Computed lattice parameter c, lattice parameter b and mean nearest-neighbour distance, crystals of space group P2/m that contain ruthenium

The table lists lattice parameter c, lattice parameter b and mean nearest-neighbour distance for 9 crystals of space group P2/m that contain ruthenium, calculated with PBEsol in CP2K. Some of these crystals exist only on paper, and the calculations do not tell which of them can be made.

```
crystal     c (Å)  b (Å)  mean nearest-neighbour distance (Å)
RuW3         5.16  4.384                               2.6774
NiIrRu2Si8   6.92  3.929                               2.3821
NiPdRu2Si8   6.98  3.897                               2.3885
CoNiRu2Si8   6.98  3.812                               2.3226
TiNi2RuSi8   7.50  3.779                               2.3463
ZrHfTiRuN4   5.46  3.194                               2.1738
Al5Cu2Ru3    6.66  3.053                               2.5506
Al5Ni2Ru3    6.50  3.028                               2.5117
Ru5Si3Ge2    6.64  2.962                               2.5351
```

In this set, the lattice parameter b does not follow the lattice parameter c in any clear way. Of all entries, RuW3 has the largest lattice parameter b at 4.384 Å, while Ru5Si3Ge2 has the smallest at 2.962 Å.